Poisson's ratio and bulk modulus across a set of crystals that contain arsenic

We start from 8 crystals that contain arsenic. For each of them the table gives the Poisson's ratio and bulk modulus, calculated at the r2SCAN+SOC level with the unnamed plane-wave code.

```
crystal          Poisson's ratio  bulk modulus (GPa)
Sr3BiAs (Pm-3m)           0.2190                  30
GaInBiAs (R3m)            0.2825                  47
GaInSbAs (R3m)            0.2603                  55
In4SbAsP2 (R3m)           0.2893                  57
Ga7Sb3As4 (R3)            0.2322                  63
Ga3In2As5 (C2)            0.2537                  66
Ga4SbAsP2 (R3m)           0.2366                  71
Al4SbAsP2 (R3m)           0.2557                  75
```

The bulk modulus is highest for Al4SbAsP2, at 75 GPa, and lowest for Sr3BiAs, at 30 GPa. The Poisson's ratio does not follow the bulk modulus in any recognisable way in this set. Split the table into the 5 crystals that contain antimony and the rest. The mean bulk modulus is 64 GPa in the first group and 48 GPa in the second.